The rows hold 6 crystals of space group I-42m that contain oxygen. Their lattice parameter a, effective electron mass and band gap are calculated values, obtained with rVV10+U in the unnamed code. The mean atomic masses need no calculation. The formulas fix them.

```
crystal,a (Å),electron mass (mₑ),band gap (eV),mean atomic mass (u)
Hf3TiO8,5.073,3.7,3.59,59
ZrHf3O8,5.125,0.9,4.38,63
Hf3SnO8,5.131,0.6,3.41,65
YTiAl2O6,5.191,1.5,2.45,29
YScAl2O6,5.215,1.1,2.95,28
YAl2BiO6,5.312,0.3,2.66,45
```

No crystal in the table exceeds YAl2BiO6 in lattice parameter a, at 5.312 Å. None falls below Hf3TiO8, at 5.073 Å. Where the band gap is larger, the lattice parameter a is mostly smaller. Exceptions exist. Take ZrHf3O8: its band gap, 4.38 eV, is larger than that of Hf3TiO8, 3.59 eV. Yet its lattice parameter a, 5.125 Å, is larger than that of Hf3TiO8, 5.073 Å. Averaged over the 3 crystals that contain yttrium, the lattice parameter a is 5.239 Å. Over all other crystals it is 5.110 Å.